We report the calculated defect formation energy and maximum shift of a host atom of 9 germanium vacancies in crystals that contain carbon. All values come from PBEsol runs in GPAW 26.7.0.

| crystal | crystal structure | defect | defect formation energy (eV) | max. shift of a host atom (Å) |
|---|---|---|---|---|
| Ge2PbC3 | P3m1 | Ge vacancy (site 2 of 2), cell of 23 atoms | 3.95 | 0.3 |
| Si4Ge3C | R3m | Ge vacancy (site 2 of 3), cell of 31 atoms | 2.56 | 0.5 |
| Ge6SnC | P3m1 | Ge vacancy (site 6 of 6), cell of 31 atoms | 1.88 | 0.6 |
| Ge7C | P3m1 | Ge vacancy (site 2 of 7), cell of 31 atoms | 1.64 | 0.4 |
| Si2Ge3C | Cm | Ge vacancy (site 2 of 6), cell of 35 atoms | 1.18 | 0.5 |
| Ge2Sn3C | P3m1 | Ge vacancy (site 2 of 2), cell of 23 atoms | 0.75 | 0.5 |
| Si2GeC | Cm | Ge vacancy (site 2 of 3), cell of 23 atoms | 0.25 | 0.5 |
| Si5GeC2 | Amm2 | Ge vacancy, cell of 31 atoms | -0.42 | 0.4 |
| Si5Ge4Sn3C4 | P3m1 | Ge vacancy (site 4 of 4), cell of 47 atoms | -1.65 | 0.4 |

The highest defect formation energy belongs to the Ge vacancy in Ge2PbC3 (3.95 eV), the lowest to the Ge vacancy in Si5Ge4Sn3C4 (-1.65 eV). The defect formation energy varies without a discernible dependence on the maximum shift of a host atom. For the 5 crystals that contain silicon, the defect formation energy averages 0.38 eV, compared with 2.06 eV for the rest.